# Table of minimum direct gap and surface energy for films that contain potassium

The following minimum direct gap and surface energy of 14 films that contain potassium were calculated with VASP 6.6.1 at the PBEsol level.

```json
[
  {"crystal": "KBrO3(11-20)", "crystal structure": "R3m", "film": "11.8 Å", "minimum direct gap (eV)": 3.999, "surface energy (J/m²)": 0.16},
  {"crystal": "KNaI2(11-20)", "crystal structure": "R-3m", "film": "7.1 Å", "minimum direct gap (eV)": 3.226, "surface energy (J/m²)": 0.20},
  {"crystal": "KCl(001)", "crystal structure": "rock salt", "film": "12.5 Å", "minimum direct gap (eV)": 5.009, "surface energy (J/m²)": 0.13},
  {"crystal": "K2MgH2F2(001)", "crystal structure": "I4/mmm", "film": "6.6 Å", "minimum direct gap (eV)": 3.821, "surface energy (J/m²)": 0.14},
  {"crystal": "KInS2(11-20)", "crystal structure": "R-3m", "film": "7.8 Å", "minimum direct gap (eV)": 2.521, "surface energy (J/m²)": 0.27},
  {"crystal": "K2SiF6(110)", "crystal structure": "Fm-3m", "film": "8.6 Å", "minimum direct gap (eV)": 6.867, "surface energy (J/m²)": 0.19},
  {"crystal": "K2S(111)", "crystal structure": "antifluorite", "film": "12.7 Å", "minimum direct gap (eV)": 2.267, "surface energy (J/m²)": 0.19},
  {"crystal": "KAgO2(010)", "crystal structure": "P2_1/c", "film": "3.7 Å", "minimum direct gap (eV)": 1.603, "surface energy (J/m²)": 0.12},
  {"crystal": "K4HgP2(11-20)", "crystal structure": "R-3m", "film": "11.2 Å", "minimum direct gap (eV)": 0.668, "surface energy (J/m²)": 0.30},
  {"crystal": "KNaF2(11-20)", "crystal structure": "R-3m", "film": "7.0 Å", "minimum direct gap (eV)": 4.893, "surface energy (J/m²)": 0.43},
  {"crystal": "KTcO4(001)", "crystal structure": "I4_1/a", "film": "12.6 Å", "minimum direct gap (eV)": 3.358, "surface energy (J/m²)": 0.15},
  {"crystal": "KNaSe(110)", "crystal structure": "half-Heusler", "film": "5.2 Å", "minimum direct gap (eV)": 2.060, "surface energy (J/m²)": 0.21},
  {"crystal": "KLaTi2O6(100)", "crystal structure": "I-42m", "film": "10.9 Å", "minimum direct gap (eV)": 2.402, "surface energy (J/m²)": 0.94},
  {"crystal": "KTlCl2(10-10)", "crystal structure": "P-3m1", "film": "7.5 Å", "minimum direct gap (eV)": 3.716, "surface energy (J/m²)": 0.15}
]
```

KLaTi2O6(100) has the highest surface energy in the table (0.94 J/m²), and KAgO2(010) has the lowest surface energy (0.12 J/m²). The surface energy and the minimum direct gap show no clear relation in this table.